Ionisation energy and minimum direct gap of films that contain aluminium

The table lists the ionisation energy and minimum direct gap of 10 films that contain aluminium, calculated with r2SCAN in GPAW 26.7.0. Before these calculations, all structures had been relaxed with PBEsol.

```json
[
  {"crystal": "Al2Ga4Sb3As3(11-20)", "crystal structure": "–", "film": "8 Å, Sb at the surface", "ionisation energy (eV)": 4.744, "minimum direct gap (eV)": 1.24},
  {"crystal": "AlIn2SbAs2(010)", "crystal structure": "Imm2", "film": "8.7 Å", "ionisation energy (eV)": 4.910, "minimum direct gap (eV)": 1.09},
  {"crystal": "AlGaAsN(11-20)", "crystal structure": "P3m1", "film": "7.0 Å", "ionisation energy (eV)": 5.090, "minimum direct gap (eV)": 1.32},
  {"crystal": "AlGa2As3(010)", "crystal structure": "Imm2", "film": "12.1 Å", "ionisation energy (eV)": 5.399, "minimum direct gap (eV)": 1.76},
  {"crystal": "Al5As4P(100)", "crystal structure": "Imm2", "film": "6.0 Å", "ionisation energy (eV)": 5.611, "minimum direct gap (eV)": 0.78},
  {"crystal": "AlGa2As2P(010)", "crystal structure": "Imm2", "film": "5.9 Å", "ionisation energy (eV)": 5.664, "minimum direct gap (eV)": 0.92},
  {"crystal": "Al2AsP(11-20)", "crystal structure": "R3m", "film": "9.9 Å", "ionisation energy (eV)": 5.768, "minimum direct gap (eV)": 1.54},
  {"crystal": "Al4GaAs5(100)", "crystal structure": "Imm2", "film": "4.0 Å", "ionisation energy (eV)": 5.820, "minimum direct gap (eV)": 2.19},
  {"crystal": "AlGa2AsP2(11-20)", "crystal structure": "P3m1", "film": "3.9 Å", "ionisation energy (eV)": 5.869, "minimum direct gap (eV)": 2.37},
  {"crystal": "LiAlH4(110)", "crystal structure": "P-43m", "film": "14.2 Å", "ionisation energy (eV)": 7.143, "minimum direct gap (eV)": 4.52}
]
```

The ionisation energy mostly rises with the minimum direct gap: a larger minimum direct gap tends to mean a higher ionisation energy. Al2Ga4Sb3As3(11-20) and Al5As4P(100) run against this: Al2Ga4Sb3As3(11-20) has the larger minimum direct gap (1.24 eV against 0.78 eV), yet its ionisation energy is lower (4.744 eV against 5.611 eV). The highest ionisation energy in the table belongs to LiAlH4(110), 7.143 eV, the lowest to Al2Ga4Sb3As3(11-20), 4.744 eV.